We consider 10 crystals of space group Cm that contain germanium. Their Young's modulus, formation energy and longitudinal speed of sound, given in the table, are results of PBEsol calculations carried out in the unnamed code.

| crystal | Young's modulus (GPa) | formation energy (eV/atom) | longitudinal speed of sound (km/s) |
|---|---|---|---|
| GeSn2TeSe3 | 42.36 | -0.27 | 3.33 |
| Ge3Sn3Te3Se2S | 70.39 | -0.26 | 3.65 |
| Cu4SiGeTe6 | 64.03 | -0.05 | 3.92 |
| Al3GaGeSb2Te | 73.54 | -0.13 | 4.54 |
| Zr4SiGe7 | 202.41 | -0.70 | 5.71 |
| Si7Ge4Sn | 125.23 | 0.06 | 6.18 |
| WMoSiGe3 | 375.91 | -0.22 | 6.37 |
| Si9GeSn2 | 125.46 | 0.09 | 6.48 |
| Si7Ge4C | 141.06 | 0.18 | 6.77 |
| Si4GeSn2C5 | 231.67 | 0.27 | 7.50 |

Of the crystals in the table, WMoSiGe3 has the highest Young's modulus, at 375.91 GPa, and GeSn2TeSe3 the lowest, at 42.36 GPa. A higher Young's modulus is generally accompanied by a higher longitudinal speed of sound in this table.

One exception is Zr4SiGe7. Its Young's modulus of 202.41 GPa exceeds the 125.46 GPa of Si9GeSn2, while its longitudinal speed of sound, at 5.71 km/s, is lower than that of Si9GeSn2, at 6.48 km/s. WMoSiGe3 and Si7Ge4C provide another counterexample. With 375.91 GPa against 141.06 GPa, WMoSiGe3 has the higher Young's modulus of the two, but its longitudinal speed of sound, 6.37 km/s, is lower than the value of 6.77 km/s for Si7Ge4C. Grouping the table, we obtain a mean Young's modulus of 62.58 GPa for the 4 crystals that contain tellurium and of 200.29 GPa for all others.